# Computed density and formation energy for a set of crystals that contain sulfur

Here the calculated density and formation energy are shown for 10 crystals that contain sulfur. The values come from rev-vdW-DF2 calculations carried out in VASP.

\begin{tabular}{lrrr}
\hline
crystal & structure & density (g/cm³) & formation energy (eV/atom) \\
\hline
PtW3S8 & P-6m2 & 7.6 & -0.667 \\
VW2SnS8 & Imm2 & 5.8 & -0.697 \\
InGe2SbS5 & R3m & 4.4 & -0.413 \\
TaPt2Se4S2 & P3m1 & 8.3 & -0.549 \\
Zr2TiSe3S3 & P3m1 & 4.6 & -1.444 \\
Mn2TeSeS2 & Pm & 5.3 & -0.509 \\
ZrTiS4 & P3m1 & 3.5 & -1.555 \\
Hf2TiS6 & P-3m1 & 5.3 & -1.625 \\
GeBiSb3S7 & P3m1 & 5.0 & -0.375 \\
AlSiS & R-3m & 2.2 & -0.673 \\
\hline
\end{tabular}

The values in the table do not show any clear tendency linking the formation energy with the density. If only the 3 crystals that contain titanium are considered, the mean formation energy is -1.541 eV/atom. The remaining crystals give a mean of -0.555 eV/atom.